This table gives the surface energy and mean nearest-neighbour distance of 11 films with (11-20) faces. The values are results of calculations with SevenNet-l3i5+D3(BJ) in SevenNet.

| crystal | crystal structure | film | surface energy (J/m²) | mean nearest-neighbour distance (Å) |
|---|---|---|---|---|
| CdS(11-20) | wurtzite | 10.5 Å | 0.51 | 2.5063 |
| GaInS3(11-20) | R3c | 9.5 Å | 0.51 | 2.3261 |
| KSrCO3F(11-20) | P-6m2 | 5.2 Å | 0.55 | 1.8360 |
| In2AsP(11-20) | R3m | 8.6 Å | 0.70 | 2.5733 |
| Sr2NF(11-20) | R-3m | 3.8 Å | 0.84 | 2.3616 |
| AlCuNCl(11-20) | P3m1 | 8.1 Å | 1.10 | 1.9706 |
| Sc2O3(11-20) | R3m | 5.1 Å | 1.29 | 1.9791 |
| MgGeN2(11-20) | P3m1 | 8.0 Å | 1.46 | 1.8715 |
| LiTaO3(11-20) | R3c | 10.3 Å | 1.51 | 1.9073 |
| LuScNi2Sb2(11-20) | R3m | 8.6 Å | 1.63 | 2.6153 |
| GdY2N3(11-20) | P-3m1 | 6.9 Å | 2.15 | 2.2374 |

The table gives no sign of a clear link between the mean nearest-neighbour distance and the surface energy.